**Results for crystals of space group P2 that contain chlorine: lattice parameter b, formation energy, lattice parameter c and shear modulus**

The table below lists the lattice parameter b, formation energy, lattice parameter c and shear modulus of 8 crystals of space group P2 that contain chlorine, calculated with PBE+D3(BJ) in VASP 6.6.1.

| crystal | b (Å) | formation energy (eV/atom) | c (Å) | shear modulus (GPa) |
|---|---|---|---|---|
| ZrTiCl8 | 7.32 | -1.784 | 6.206 | 6.84 |
| TaBiCl8 | 7.63 | -1.277 | 6.506 | 4.39 |
| ZrHfI4Cl4 | 8.07 | -1.581 | 6.613 | 5.72 |
| ZrHfCl8 | 7.40 | -1.934 | 6.316 | 6.48 |
| HfTiCl8 | 7.31 | -1.802 | 6.218 | 6.61 |
| HfSnCl8 | 7.37 | -1.484 | 6.328 | 6.40 |
| ZrSnCl8 | 7.37 | -1.468 | 6.340 | 6.23 |
| ZrHfCl4F4 | 7.04 | -2.771 | 5.737 | 5.72 |

On the whole, the formation energy follows the lattice parameter c: where the lattice parameter c is larger, the formation energy is usually higher too. Compare ZrHfI4Cl4 with ZrSnCl8. The lattice parameter c is 6.613 Å for ZrHfI4Cl4 and 6.340 Å for ZrSnCl8, so it is larger for ZrHfI4Cl4, yet the formation energy of ZrHfI4Cl4, -1.581 eV/atom, is lower than the -1.468 eV/atom of ZrSnCl8. At the upper end of the formation energy values is TaBiCl8 with -1.277 eV/atom. At the lower end is ZrHfCl4F4 with -2.771 eV/atom.